We list 12 point defects in crystals that contain titanium in the table below. Each row shows the density of states near the Fermi level, distance to the site's neighbours and substitution energy of one crystal. These values were computed with PBEsol in the unnamed code.

```
crystal   crystal structure                      defect  DOS within 0.4 eV of the Fermi level (states/eV per atom)  mean distance to neighbours (Å)  substitution energy (eV)
Ti3In              P6_3/mmc  Pb-doped, cell of 24 atoms                                                      1.209                           2.9395                     0.176
Ti5Sn3             P6_3/mcm  Bi-doped, cell of 32 atoms                                                      0.950                           2.9380                     0.639
Ti2Cu                I4/mmm  Nb-doped, cell of 27 atoms                                                      0.858                           2.8005                     0.511
TiAg                 P4/nmm  Cd-doped, cell of 32 atoms                                                      0.596                           2.9081                    −0.112
TiAl3            Cu3Au type  Si-doped, cell of 64 atoms                                                      0.547                           2.7670                     0.224
TiSiGe                 Fdd2  Zn-doped, cell of 36 atoms                                                      0.408                           2.7222                     0.897
Ti3NbCN3                R3m  Bi-doped, cell of 32 atoms                                                      0.392                           2.2974                     8.857
TiTaCN                  R3m   S-doped, cell of 28 atoms                                                      0.382                           2.3968                     1.273
TiFe4Si3             P4/mmm   N-doped, cell of 32 atoms                                                      0.380                           2.3129                     3.265
HfTiSi2              Pmn2_1  Ge-doped, cell of 32 atoms                                                      0.346                           2.6481                     0.374
ZrTiSi4                Amm2  Hf-doped, cell of 30 atoms                                                      0.272                           2.7200                     0.074
LiTi2O4                Imm2   H-doped, cell of 35 atoms                                                      0.259                           2.0608                     5.014
```

The highest density of states near the Fermi level belongs to Pb-doped Ti3In. The lowest density of states near the Fermi level belongs to H-doped LiTi2O4. As a rule, a higher density of states near the Fermi level goes with a larger distance to the site's neighbours in this table. Bi-doped Ti3NbCN3 and Hf-doped ZrTiSi4 go against this tendency. The density of states near the Fermi level of Bi-doped Ti3NbCN3 is higher, at 0.392 states/eV per atom against 0.272 states/eV per atom. Yet its distance to the site's neighbours is smaller, at 2.2974 Å against 2.7200 Å. Consider the 4 crystals that contain silicon. Their density of states near the Fermi level has a mean of 0.351 states/eV per atom. The other crystals have a mean density of states near the Fermi level of 0.649 states/eV per atom.